For 10 point defects in crystals that contain selenium, the table gives the maximum shift of a host atom and outward shift of the neighbours as calculated in SevenNet at the SevenNet-0 level.

\begin{tabular}{lrrrr}
\hline
crystal & crystal structure & defect & max. shift of a host atom (Å) & mean outward shift of neighbours (Å) \\
\hline
Mg2HgTe2Se & I-4m2 & Mg vacancy, +2.4\% biaxial strain in the (001) plane, cell of 29 atoms & 0.280 & -0.07 \\
Ga2Se2S & Imm2 & Se vacancy, cell of 44 atoms & 0.742 & -0.13 \\
Pb2TeSe & Pm & Pb-on-Te antisite (site 3 of 3), cell of 24 atoms & 0.043 & 0.00 \\
CuRh2Se4 & spinel & Cu vacancy, cell of 27 atoms & 0.046 & 0.04 \\
MgSn2Se2S & P-3m1 & Mg vacancy, cell of 23 atoms & 0.336 & 0.13 \\
Bi2Sb2Te2SeS3 & – & Te vacancy (next to 2 Bi and 4 Sb), sheet, cell of 19 atoms & 0.270 & 0.00 \\
Sn3Se3S & – & Se-on-Sn antisite (next to 2 S and 2 Se), sheet, cell of 28 atoms & 0.564 & -0.03 \\
In4TeSeS2 & – & In vacancy (next to 1 In, 1 S and 2 Te), sheet, cell of 31 atoms & 1.134 & -0.64 \\
CaSeO4 & I4\_1/a & Se vacancy, cell of 23 atoms & 1.287 & -0.39 \\
Bi2Se3O10 & C2/c & O vacancy (site 2 of 5), cell of 29 atoms & 0.390 & -0.24 \\
\hline
\end{tabular}

Of all entries, the Se vacancy in CaSeO4 has the largest maximum shift of a host atom (1.287 Å) and the Pb-on-Te antisite in Pb2TeSe the smallest maximum shift of a host atom (0.043 Å). The outward shift of the neighbours and the maximum shift of a host atom tend to move in opposite directions: a larger outward shift of the neighbours usually comes with a smaller maximum shift of a host atom. The tendency does not hold for the Mg vacancy in MgSn2Se2S and the Pb-on-Te antisite in Pb2TeSe. Although the Mg vacancy in MgSn2Se2S has a larger outward shift of the neighbours (0.13 Å against 0.00 Å), its maximum shift of a host atom of 0.336 Å is larger than the 0.043 Å of the Pb-on-Te antisite in Pb2TeSe.